## Formation energy and effective electron mass across crystals that contain yttrium

I ran 13 crystals that contain yttrium through VASP at the PBEsol level. The table gives their formation energy and effective electron mass. I didn't calculate the mean atomic mass. It's taken from the formula of each crystal.

```
crystal      structure  formation energy (eV/atom)  mean atomic mass (u)  electron mass (mₑ)
Y2Ge2Te5         P-3m1                      -0.766                 106.8                 0.2
Y5Ga2N7            R3m                      -1.162                  48.7                 0.2
Li2YTe2F          Cmmm                      -1.660                  62.8                 0.3
Y2GaInN4           R3m                      -0.889                  52.3                 0.3
NaCaYCu2S4       P-42m                      -1.027                  45.3                 0.3
YSc3Ga3N7          R3m                      -1.181                  37.9                 0.4
Y2Sc2AlInN6       P2/m                      -1.373                  41.1                 0.4
YInS2              R3m                      -1.412                  67.0                 0.4
LaYAl2O6         P-3m1                      -3.253                  37.8                 0.4
Y2Sc2GaInN6         C2                      -1.247                  44.7                 0.4
Ba2YTaO6        P4/mmm                      -3.253                  64.1                 0.6
LaYV2O8          I-4m2                      -3.110                  38.1                 1.2
Y2SnPbO6           R32                      -2.350                  60.0                 4.4
```

Group the crystals by whether they contain oxygen. The 4 that do have a mean formation energy of -2.992 eV/atom. The others come to -1.191 eV/atom. If you sort by formation energy, the effective electron mass mostly drops as you go. A higher formation energy tends to mean a smaller effective electron mass. It doesn't hold for every pair. YSc3Ga3N7 has a formation energy of -1.181 eV/atom and Li2YTe2F one of -1.660 eV/atom. Still, the effective electron mass of YSc3Ga3N7 (0.4 mₑ) is larger than that of Li2YTe2F (0.3 mₑ). Likewise for Y2SnPbO6 and LaYAl2O6. For Y2SnPbO6 the formation energy is -2.350 eV/atom, for LaYAl2O6 it is -3.253 eV/atom. So Y2SnPbO6 has the higher formation energy. But the effective electron mass of Y2SnPbO6 (4.4 mₑ) is larger than that of LaYAl2O6 (0.4 mₑ).